Table of lattice parameter a and shear modulus for crystals of the CsCl type

The following values of lattice parameter a and shear modulus were obtained from PET-OMAD-S calculations in UPET for 7 crystals of the CsCl type.

| crystal | a (Å) | shear modulus (GPa) |
|---|---|---|
| RbCl | 3.89 | 11 |
| LiMg | 3.41 | 15 |
| NbW | 3.21 | 63 |
| TaW | 3.21 | 59 |
| TiMo | 3.13 | 18 |
| VW | 3.05 | 61 |
| GaRu | 2.99 | 90 |

Of all crystals listed, GaRu has the highest shear modulus (90 GPa), while RbCl has the lowest (11 GPa). The shear modulus broadly runs against the lattice parameter a: where the lattice parameter a is larger, the shear modulus is mostly lower.

An exception is found in NbW and TiMo: although the lattice parameter a of NbW is larger (3.21 Å against 3.13 Å), its shear modulus is higher than that of TiMo (63 GPa against 18 GPa). The series VW 61 GPa, NbW 63 GPa, TaW 59 GPa exchanges one element for the next member of its group, but the shear modulus does not change monotonically along it. The mean shear modulus is 61 GPa for the 3 crystals that contain tungsten and 34 GPa for the others.